**Films with (11-20) faces: surface energy and mean nearest-neighbour distance**

We calculated the surface energy and mean nearest-neighbour distance of 15 films with (11-20) faces with MEAM, using LAMMPS. The table collects the results.

```
crystal,crystal structure,film,surface energy (J/m²),mean nearest-neighbour distance (Å)
Li(11-20),R-3m,6.1 Å,0.40,3.00
CoCu3(11-20),R-3m,5.0 Å,1.53,2.44
NiCu(11-20),WC type,6.2 Å,1.62,2.44
NiPd(11-20),R-3m,5.4 Å,1.66,2.49
Ni2Pd(11-20),CdI2 type,5.2 Å,1.74,2.45
Si5C3(11-20),R3m,7.9 Å,1.74,1.85
TiAl(11-20),WC type,4.3 Å,1.75,2.69
AlN(11-20),wurtzite,6.3 Å,1.78,1.87
Si3C(11-20),P3m1,6.8 Å,1.88,2.00
NiPt(11-20),WC type,8.2 Å,2.03,2.50
CoPd(11-20),R-3m,9.4 Å,2.04,2.57
Fe3Co2Ni(11-20),P-3m1,4.0 Å,2.13,2.41
FeCo(11-20),WC type,5.0 Å,2.30,2.41
CoPt(11-20),WC type,9.4 Å,2.31,2.58
Ir(11-20),hcp,4.1 Å,2.97,2.71
```

Sorting by surface energy does not bring the mean nearest-neighbour distance into any clear order.